The density of states near the Fermi level and Fermi velocity of 15 crystals that contain carbon appear in the table that follows. They come from calculations with PBE, carried out in FLEUR. All geometries were taken from earlier relaxations with PBEsol. The mean atomic mass is not a result of the calculations. It follows directly from the chemical formula.

```
crystal    structure  mean atomic mass (u)  DOS within 0.2 eV of the Fermi level (states/eV per atom)  mean Fermi velocity (×10⁵ m/s)
La2CCl          R-3m                    81                                                      0.394                             4.9
CeC        rock salt                    76                                                      0.860                             3.0
HfNbCN         P-6m2                    74                                                      0.393                             6.0
HfNbCN           R3m                    74                                                      0.326                             6.7
SnC        rock salt                    65                                                      0.413                             6.6
TaVCN            R3m                    64                                                      0.419                             4.7
HfCrCN           R3m                    64                                                      0.503                             3.2
TiWC2           R-3m                    64                                                      0.314                             6.0
ZrNbCN        P4/mmm                    53                                                      0.361                             7.8
NbC      zinc blende                    52                                                      0.488                             5.4
ZrNbC2        P4/mmm                    52                                                      0.309                             6.7
TiNbCN           R3m                    42                                                      0.339                             6.4
NbAlC2        P4/mmm                    36                                                      0.232                             4.8
Ti2C            R-3m                    36                                                      0.614                             2.9
VC         rock salt                    31                                                      0.546                             4.8
```

The density of states near the Fermi level and the Fermi velocity broadly move in opposite directions: the crystals with a higher density of states near the Fermi level are, for the most part, those with a lower Fermi velocity. This does not hold for every pair. Although the density of states near the Fermi level of SnC (0.413 states/eV per atom) is higher than that of NbAlC2 (0.232 states/eV per atom), the Fermi velocity of SnC is higher: 6.6 ×10⁵ m/s against 4.8 ×10⁵ m/s. Looking down the Fermi velocity column, the values run from 2.9 ×10⁵ m/s for Ti2C up to 7.8 ×10⁵ m/s for ZrNbCN.